The table below lists the volume per atom, density of states near the Fermi level and density of 6 crystals of two elements, all calculated with PBE in VASP.

| crystal | volume per atom (Å³) | DOS within 0.2 eV of the Fermi level (states/eV per atom) | density (g/cm³) |
|---|---|---|---|
| MnFe3 (P-6m2) | 10.267 | 1.27 | 9.0 |
| V2W (cubic Laves) | 14.214 | 0.55 | 11.1 |
| TaAs (rock salt) | 18.296 | 0.83 | 11.6 |
| NaAs (P4/mmm) | 20.569 | 0.36 | 4.0 |
| InAg4 (Ccce) | 21.129 | 0.28 | 8.6 |
| BaSb2 (Cmmm) | 37.380 | 0.54 | 5.6 |

TaAs has the highest density in the table, 11.6 g/cm³, while NaAs has the lowest, 4.0 g/cm³. Crystals with a higher density of states near the Fermi level mostly have a higher density as well. The trend does not hold for MnFe3 and V2W. The density of states near the Fermi level of MnFe3 (1.27 states/eV per atom) exceeds that of V2W (0.55 states/eV per atom), while the density of MnFe3 (9.0 g/cm³) is lower than the 11.1 g/cm³ of V2W. Compare V2W and BaSb2: almost equal in density of states near the Fermi level (0.55 states/eV per atom and 0.54 states/eV per atom), they part ways in density (11.1 g/cm³ and 5.6 g/cm³).